# Lattice parameter c, density and formation energy of crystals of space group I4/mcm that contain nickel: calculated values

The table lists the lattice parameter c, density and formation energy of 6 crystals of space group I4/mcm that contain nickel, calculated with PBEsol in Quantum ESPRESSO 7.5.

```
crystal  c (Å)  density (g/cm³)  formation energy (eV/atom)
In2Ni     5.40              8.9                      −0.150
Hf2Ni     5.15             13.3                      −0.350
Zr2Ni     5.15              7.5                      −0.345
Ta2Ni     4.81             15.3                      −0.245
NiMo2     4.74             10.1                       0.060
Ni2B      4.21              8.4                      −0.340
```

In2Ni has the largest lattice parameter c in the table, 5.40 Å, and Ni2B the smallest, 4.21 Å. Sorting by formation energy gives no clear ordering of the lattice parameter c.